Crystals that contain potassium: band gap, mean nearest-neighbour distance and formation energy

This table holds calculated values of band gap, mean nearest-neighbour distance and formation energy for 9 crystals that contain potassium. The calculations used PBE and were run in Quantum ESPRESSO.

```
crystal             structure  band gap (eV)  mean nearest-neighbour distance (Å)  formation energy (eV/atom)
KTlI2                  P4/mmm          2.604                                 3.73                       −1.14
KSnI3        cubic perovskite          0.436                                 3.39                       −0.96
KHgSb                P6_3/mmc          0.000                                 3.16                       −0.37
KSrBr3                 P4/mbm          3.980                                 3.13                       −2.06
KYTeS                     R3m          1.309                                 3.00                       −1.64
KNaLi2I2Cl2               R3m          3.433                                 2.92                       −1.57
KAg3O2                  P-3m1          1.229                                 2.33                       −0.35
K2LiOs2O6                 R-3          0.000                                 2.16                       −1.25
K4LiAlF8                 C2/m          5.728                                 2.13                       −3.03
```

- KAg3O2 reaches the highest formation energy in the table (−0.35 eV/atom), while K4LiAlF8 has the lowest (−3.03 eV/atom).
- In most pairs of crystals, the one with the higher formation energy has the smaller band gap.
- An exception appears between KAg3O2 (formation energy −0.35 eV/atom, band gap 1.229 eV) and K2LiOs2O6 (formation energy −1.25 eV/atom, band gap 0.000 eV). The formation energy is higher for KAg3O2, but its band gap is larger.
- The 3 crystals that contain lithium have a mean formation energy of −1.95 eV/atom, the others one of −1.09 eV/atom.

Calculations of this kind do not show whether all of these crystals can be made. Some exist only on paper.